A survey of crystals that contain magnesium by calculated formation energy, band gap and density

Listed below are 10 crystals that contain magnesium, each with its formation energy, band gap and density as calculated with r2SCAN in VASP.

```
crystal,structure,formation energy (eV/atom),band gap (eV),density (g/cm³)
MgGeP2,R-3m,-0.1017,0.000,3.73
YMgAg,P6_3/mmc,-0.2061,0.000,5.31
MgGa2SiAs4,Ama2,-0.3845,0.372,4.40
SrMg2N2,P-3m1,-0.9194,2.421,3.81
MgAlIn3CdS8,R3m,-0.9986,2.224,4.14
MgGe2O5,P-1,-2.1621,3.396,5.12
Mg6TeSeO12,R-3,-2.2835,3.420,4.27
Mg4SiGeO8,P3m1,-2.8008,4.744,3.63
MgZnAl4O8,Cm,-2.9708,4.082,3.97
La2MgHfO6,R-3,-3.7095,4.946,7.38
```

At the top of the range in density stands La2MgHfO6 with 7.38 g/cm³, while Mg4SiGeO8, with 3.63 g/cm³, sits at the bottom. In this table the formation energy and the density show no clear relation.